# Crystals of space group P6/mmm that contain cadmium compared by density and volume per atom

For 12 crystals of space group P6/mmm that contain cadmium, the density and volume per atom were computed with PBE, using VASP. The results are given in the table. The mean atomic mass is included for reference. It is fixed by the formula, not computed.

\begin{tabular}{lrrr}
\hline
crystal & density (g/cm³) & volume per atom (Å³) & mean atomic mass (u) \\
\hline
Be2CdS3 & 3.0 & 20.68 & 37.8 \\
Be2CdS & 3.4 & 19.78 & 40.6 \\
MgCd2S3 & 3.8 & 25.03 & 57.6 \\
Mg2CdO3 & 4.9 & 11.84 & 34.8 \\
BeCd2O & 5.3 & 19.53 & 62.5 \\
MgCd2O3 & 5.3 & 15.37 & 49.5 \\
ZnCd3Se2 & 5.4 & 28.99 & 93.4 \\
MgCd2Te3 & 5.5 & 31.99 & 105.3 \\
MgCd2Se3 & 6.0 & 22.54 & 81.0 \\
CdTeSe4 & 6.4 & 24.18 & 92.6 \\
Cd2As & 7.3 & 22.61 & 99.9 \\
CrCd2 & 7.7 & 20.03 & 92.3 \\
\hline
\end{tabular}

Looking at the volume per atom column, the largest value is 31.99 Å³ for MgCd2Te3 and the smallest is 11.84 Å³ for Mg2CdO3. The mean atomic mass and the volume per atom tend to go together in this table: a higher mean atomic mass usually comes with a larger volume per atom.

Compare BeCd2O with Be2CdS3. Although BeCd2O has the higher mean atomic mass (62.5 u versus 37.8 u), its volume per atom of 19.53 Å³ is smaller than the 20.68 Å³ of Be2CdS3. CrCd2 is a further exception. Its mean atomic mass is higher than that of MgCd2S3 (92.3 u against 57.6 u), yet its volume per atom is smaller than that of MgCd2S3 (20.03 Å³ against 25.03 Å³). Take the series MgCd2O3 15.37 Å³, MgCd2S3 25.03 Å³, MgCd2Se3 22.54 Å³, MgCd2Te3 31.99 Å³. Only one element is exchanged, going down its group, yet the volume per atom goes up at some steps and down at others. Although the mean atomic mass of ZnCd3Se2 (93.4 u) is close to that of CrCd2 (92.3 u), their volumes per atom differ clearly, at 28.99 Å³ and 20.03 Å³. The mean volume per atom is 15.58 Å³ for the 3 crystals that contain oxygen and 23.98 Å³ for all others.